## Computed surface energy and mean nearest-neighbour distance across films with (001) faces that contain oxygen

Here we look at 13 films with (001) faces that contain oxygen. Their surface energy and mean nearest-neighbour distance were calculated in SevenNet with SevenNet-l3i5, and the table below shows the results.

```
crystal	crystal structure	film	surface energy (J/m²)	mean nearest-neighbour distance (Å)
NaBiO2(001)	C2/c	4.8 Å	0.2	2.1580
BaO(001)	rock salt	13.7 Å	0.3	2.6914
Sr2TiO4(001)	I4/mmm	12.5 Å	0.6	2.1456
MgZnO2(001)	I4_1/amd	8.5 Å	0.7	2.1190
SrMgO2(001)	Pnma	16.3 Å	1.0	2.1418
Th2CeO6(001)	Immm	11.7 Å	1.1	2.3089
NbNO(001)	P2_1/c	10.2 Å	1.2	1.9504
HfO2(001)	P2_1/c	10.3 Å	1.3	2.0173
Al4GeO8(001)	C2/m	15.2 Å	1.4	1.8017
ScGaO3(001)	C2/m	17.6 Å	1.4	1.8943
LiAlO2(001)	P4_12_12	7.8 Å	1.6	1.7739
MgTa2O6(001)	P4_2/mnm	9.2 Å	1.8	1.8960
SiO2(001)	rutile	4.0 Å	2.8	1.6713
```

If you plot the surface energy against the mean nearest-neighbour distance, most points follow a falling trend, so a larger mean nearest-neighbour distance usually means a lower surface energy. You can see an exception in Th2CeO6(001) and Sr2TiO4(001): Th2CeO6(001) has the larger mean nearest-neighbour distance of the two, 2.3089 Å compared with 2.1456 Å, and still its surface energy (1.1 J/m²) is higher than that of Sr2TiO4(001) (0.6 J/m²). Of all the crystals here, SiO2(001) has the highest surface energy (2.8 J/m²), while NaBiO2(001) has the lowest (0.2 J/m²).